Worked example with crystals that contain gallium: elastic constant C12 and density

Below you will find 19 crystals that contain gallium. Their elastic constant C12 and density were calculated with PET-MAD-S 1.6, and UPET was the program used.

| crystal | structure | C12 (GPa) | density (g/cm³) |
|---|---|---|---|
| GaPd3Pb2 | R-3m | 75 | 11.738 |
| Ga2Pt | antifluorite | 102 | 10.557 |
| Al2Ga3BiN6 | P3m1 | 114 | 6.256 |
| AlGa2In3AsN5 | P3m1 | 95 | 6.061 |
| YGa6InN8 | P-42m | 135 | 6.035 |
| GaCuTeSe | P3m1 | 44 | 5.715 |
| GaBSbAs | R3m | 40 | 5.655 |
| Ga3InSb2As2 | P3m1 | 34 | 5.458 |
| AlGa2Sb2N | I-4m2 | 59 | 5.309 |
| AlGa4Sb5 | R3m | 31 | 5.231 |
| Al2GaSb2N | P3m1 | 608 | 4.703 |
| GaAlAs2 | P-4m2 | 24 | 4.473 |
| GaAlAs2 | P3m1 | 45 | 4.471 |
| Al5GaSb6 | P31m | 36 | 4.396 |
| Mg4GaBi | R-3m | 23 | 4.160 |
| Al5GaAs6 | P31m | 46 | 3.947 |
| Na2Ga3 | I4/mmm | 18 | 3.682 |
| KNaGa3 | I4/mmm | 11 | 3.564 |
| KGaF4 | I-4m2 | 20 | 3.258 |

The highest density belongs to GaPd3Pb2, at 11.738 g/cm³. At the other end sits KGaF4, whose density of 3.258 g/cm³ is the lowest in the table. Next, compare density and elastic constant C12. In this table, a higher density usually goes along with a higher elastic constant C12.

Not every pair follows it. Compare AlGa4Sb5 and Al5GaAs6: the density of AlGa4Sb5 is 5.231 g/cm³, that of Al5GaAs6 is 3.947 g/cm³, but for the elastic constant C12 we find 31 GPa for AlGa4Sb5 and 46 GPa for Al5GaAs6, so the elastic constant C12 of AlGa4Sb5 is lower. Likewise, comparing GaPd3Pb2 and Al2GaSb2N shows that the tendency does not always hold. The density is higher for GaPd3Pb2 (11.738 g/cm³) than for Al2GaSb2N (4.703 g/cm³), but the elastic constant C12 is lower for GaPd3Pb2 (75 GPa) than for Al2GaSb2N (608 GPa).